Films that contain zinc compared by ionisation energy, electron affinity and band gap

The table below lists the ionisation energy, electron affinity and band gap of 13 films that contain zinc, all calculated with HSE06@PBE in GPAW. Before these calculations, all structures were relaxed with PBE.

```
crystal          crystal structure    film  ionisation energy (eV)  electron affinity (eV)  band gap (eV)
ZnSO4(100)                     I-4  10.0 Å                     9.7                     3.6           6.16
ZnSnO3(001)                   C2/m   6.0 Å                     8.9                     5.6           3.29
InGaZnO4(11-20)                R3m   6.7 Å                     7.7                     4.6           3.06
ZnBeO2(110)                  I-42d   6.1 Å                     7.7                     3.3           4.35
ZnCdO2(010)                 Pmc2_1  12.1 Å                     6.9                     5.2           1.65
ZnBeSe2(110)                 I-42d   3.9 Å                     6.8                     2.8           4.03
ZnSiN2(11-20)                  R3m   6.1 Å                     6.7                     3.9           2.71
ZnCdHg2S4(010)                  Cm   4.1 Å                     6.5                     3.9           2.59
ZnIn2Se4(101)                I-42m  15.7 Å                     6.4                     4.7           1.67
ZnCdTeSe(11-20)               P3m1   6.5 Å                     6.2                     3.7           2.51
ZnGeP2(110)                  I-42d   5.8 Å                     5.9                     5.0           0.91
ZnS2(001)                     Pa-3  12.0 Å                     5.8                     3.3           2.48
ZnTe(110)              zinc blende  15.3 Å                     5.7                     3.4           2.27
```

Of all the crystals in the table, ZnSO4(100) has the largest band gap at 6.16 eV, while ZnGeP2(110) has the smallest band gap at 0.91 eV. A larger band gap mostly goes with a higher ionisation energy here, although the trend is not strict. Not every crystal fits, though. ZnCdTeSe(11-20) has a larger band gap than ZnCdO2(010) (2.51 eV against 1.65 eV), yet a lower ionisation energy (6.2 eV against 6.9 eV). On average, the band gap is 3.70 eV for the 5 crystals that contain oxygen and 2.40 eV for the rest.